## Results for crystals that contain oxygen: band gaps

The table lists band gaps for 9 crystals that contain oxygen, calculated with PBE in CP2K 2026.2. The crystal structures used here had been relaxed beforehand with r2SCAN. The mean atomic mass in the table comes from the formula of each crystal rather than from the calculations.

```
crystal     structure  band gap (eV)  mean atomic mass (u)
Ba2CdGeO5        Pmm2          0.000                    60
WMoS3O           Amm2          0.000                    65
ZrSiO4           P321          4.641                    31
La2Y2Sc2O9       P3m1          2.802                    46
Sc2TaNbO8         I-4          3.405                    41
RbScHf2O6        Amm2          3.385                    58
BaSrTi2O6        Amm2          1.933                    42
Ca2CdGeO5        Pmm2          1.897                    38
Pb2As2O7        Fd-3m          0.000                    61
```

Separating the table into crystals that contain scandium and those that do not gives mean band gaps of 3.197 eV for the 3 in the first group and 1.412 eV for the rest. There is a general tendency for a higher mean atomic mass to go with a smaller band gap. The tendency does not hold for RbScHf2O6 and Ca2CdGeO5. Although the mean atomic mass of RbScHf2O6 is higher (58 u compared with 38 u), its band gap of 3.385 eV is larger than the 1.897 eV of Ca2CdGeO5.